Computed density of states near the Fermi level and maximum atomic spin moment of selected point defects in crystals that contain iron

This table gives calculated values of the density of states near the Fermi level and maximum atomic spin moment for 12 point defects in crystals that contain iron. All calculations were carried out with PBEsol in the unnamed code.

| crystal | crystal structure | defect | DOS within 0.4 eV of the Fermi level (states/eV per atom) | max. spin moment of an atom (μB) |
|---|---|---|---|---|
| Fe2B | I4/mcm | 6.25% Mn | 0.90 | 1.696 |
| Fe3Ni4Pd3Pt2 | P2/m | 25% Cu | 0.91 | 3.122 |
| FeP | Pnma | N interstitial, cell of 33 atoms | 0.46 | 0.463 |
| FeAg3C6N6 | P-31m | P-doped, cell of 32 atoms | 0.31 | 0.641 |
| Al3Fe5 | Im-3m | Ga-doped, cell of 32 atoms | 1.02 | 2.171 |
| Fe3Sn | P6_3/mmc | Ge-doped, cell of 24 atoms | 0.77 | 2.188 |
| MnFe3Ni12 | P4/mmm | 8.33% Co | 0.91 | 2.860 |
| FeNi3 | Cu3Au type | Mo-doped, cell of 32 atoms | 0.90 | 2.985 |
| NbFeF6 | Fm-3m | Fe-on-Nb antisite, cell of 32 atoms | 0.53 | 3.863 |
| CaFe2As2 | I4/mmm | 25% Mn | 0.71 | 1.315 |
| Ba2NbFeO6 | P4/mmm | Ca-doped, cell of 30 atoms | 0.24 | 3.062 |
| Fe4CoNiPt2 | Cm | 12.5% Ag | 0.90 | 2.773 |

Of the crystals in the table, Ga-doped Al3Fe5 has the highest density of states near the Fermi level (1.02 states/eV per atom) and Ca-doped Ba2NbFeO6 the lowest density of states near the Fermi level (0.24 states/eV per atom). The density of states near the Fermi level and the maximum atomic spin moment do not appear to be related in any clear way for these crystals. The 4 crystals that contain nickel have a mean density of states near the Fermi level of 0.91 states/eV per atom, compared with 0.62 states/eV per atom for the others.